### Computed values for films with (100) faces: density of states near the Fermi level and work function

The table summarizes PW91 results from SIESTA for the density of states near the Fermi level and work function of 8 films with (100) faces. The structures used here come from a prior relaxation with PBE.

| crystal | crystal structure | film | DOS within 0.2 eV of the Fermi level (states/eV per atom) | work function (eV) |
|---|---|---|---|---|
| TiNbSi2(100) | Immm | 3.6 Å | 1.14 | 3.3 |
| GePb2(100) | I-4m2 | 4.7 Å | 0.67 | 3.7 |
| CuAgAu2Sn2(100) | Immm | 4.1 Å | 0.34 | 4.0 |
| ZrPtSi2(100) | Pmn2_1 | 6.1 Å | 0.51 | 4.2 |
| Cu2AuSn(100) | Ama2 | 8.9 Å | 0.29 | 4.6 |
| PdSi(100) | Pnma | 5.6 Å | 0.49 | 4.9 |
| PdPtSi(100) | I-4m2 | 4.1 Å | 0.42 | 5.1 |
| TiVO4(100) | Cmmm | 9.8 Å | 0.32 | 6.0 |

The density of states near the Fermi level and the work function tend to run counter to each other, with a higher density of states near the Fermi level generally accompanied by a smaller work function. Not every crystal follows this pattern. Compare PdSi(100) and CuAgAu2Sn2(100), whose density of states near the Fermi level values are 0.49 states/eV per atom and 0.34 states/eV per atom, respectively. Although the density of states near the Fermi level of PdSi(100) is higher, its work function (4.9 eV) is larger than that of CuAgAu2Sn2(100) (4.0 eV). The largest work function in the table belongs to TiVO4(100) (6.0 eV), and the smallest to TiNbSi2(100) (3.3 eV).